# Data brief: densities of states near the Fermi level of crystals of space group R3m

Below are densities of states near the Fermi level of 13 crystals of space group R3m. None of the values is measured. They were computed in VASP with RPBE. All crystal structures come from an earlier relaxation with PBEsol. The formula determines the mean atomic mass. No calculation was involved.

| crystal | DOS within 0.2 eV of the Fermi level (states/eV per atom) | mean atomic mass (u) |
|---|---|---|
| GaCuTe2 | 0.17 | 97 |
| ZnCoAsBr | 0.35 | 70 |
| Co3NiCu | 0.91 | 60 |
| AlB3Sb2N2 | 0.11 | 41 |
| Zr2Ti2MoC5 | 0.25 | 43 |
| Li4In2CoAu | 0.54 | 64 |
| Li4ZnIn2Co | 0.45 | 48 |
| AlCuTe2 | 0.09 | 86 |
| Ti2O3 | 0.63 | 29 |
| Mn2NiPdSb2 | 0.26 | 86 |
| InCuTe2 | 0.12 | 108 |
| Ge3Sn | 0.05 | 84 |
| AlB3As2N2 | 0.03 | 30 |

There is no clear pattern between the mean atomic mass and the density of states near the Fermi level in this data.